# Computed values of formation energy and band gap for crystals that contain sulfur

For 10 crystals that contain sulfur, the table gives the formation energy and band gap as calculated with PBE in GPAW.

```
crystal	formation energy (eV/atom)	band gap (eV)
LiCr4AlS8 (F-43m)	-0.89	0.6
B2TeS2 (I4_1md)	-0.14	1.8
SnPb2SeS2 (Cm)	-0.50	0.4
MgCdTeS (Cm)	-0.83	1.4
CrAgS2 (R3m)	-0.49	0.8
SnPb3S4 (Cmmm)	-0.51	0.0
Nb2BiAsS4 (P-3m1)	-0.76	0.0
Ba2ZrHfSO5 (Imma)	-3.00	2.5
TaInS2O2 (Cmmm)	-1.37	0.0
Fe3Bi3S8 (R-3m)	-0.21	0.0
```

The highest formation energy in the table belongs to B2TeS2, the lowest formation energy to Ba2ZrHfSO5. Between formation energy and band gap, the values in the table reveal no clear connection.